# Density of states near the Fermi level and Fermi velocity across crystals that contain silicon

Take 14 crystals that contain silicon. Their density of states near the Fermi level and Fermi velocity, as listed below, were obtained from PBEsol calculations in VASP. The geometries were fixed in advance. They had been relaxed with PBE. The mean atomic mass is given by the composition. The calculations do not produce it.

\begin{tabular}{lrrrr}
\hline
crystal & structure & DOS within 0.2 eV of the Fermi level (states/eV per atom) & mean Fermi velocity (×10⁵ m/s) & mean atomic mass (u) \\
\hline
Ru2SiGe & P4/mmm & 0.170 & 8.094 & 76 \\
Si3C & P3m1 & 0.226 & 5.064 & 24 \\
PtIrSi & half-Heusler & 0.309 & 10.108 & 138 \\
Pd2SiGe & Pmm2 & 0.422 & 6.773 & 78 \\
Ni2SiGe & Pmm2 & 0.473 & 5.281 & 55 \\
HfTaSi2 & Cmmm & 0.497 & 5.252 & 104 \\
Pd2SiGe & P4/mmm & 0.521 & 6.103 & 78 \\
CoNiSiGe & Pmm2 & 0.535 & 3.172 & 55 \\
CoPtSi & half-Heusler & 0.539 & 5.368 & 94 \\
NiPtSi & half-Heusler & 0.539 & 5.496 & 94 \\
HfPdWSi & Pmmm & 0.558 & 3.307 & 124 \\
Ti2SiGe & C2/m & 0.566 & 3.212 & 49 \\
MnAlNiSi & F-43m & 0.566 & 2.655 & 42 \\
NiPdSi & half-Heusler & 0.653 & 4.763 & 64 \\
\hline
\end{tabular}

PtIrSi has the highest Fermi velocity here, 10.108 ×10⁵ m/s. MnAlNiSi has the lowest, 2.655 ×10⁵ m/s. The density of states near the Fermi level and the Fermi velocity tend to go opposite ways. A higher density of states near the Fermi level usually comes with a lower Fermi velocity. There can be exceptions.

Compare Pd2SiGe (P4/mmm) with Si3C. The density of states near the Fermi level is 0.521 states/eV per atom for Pd2SiGe (P4/mmm) and 0.226 states/eV per atom for Si3C. The Fermi velocity is 6.103 ×10⁵ m/s for Pd2SiGe (P4/mmm) and 5.064 ×10⁵ m/s for Si3C. So here the trend breaks, since the Fermi velocity of Pd2SiGe (P4/mmm) is higher. Look at the 3 crystals that contain platinum. On average their Fermi velocity is 6.991 ×10⁵ m/s. For the rest it is 4.880 ×10⁵ m/s.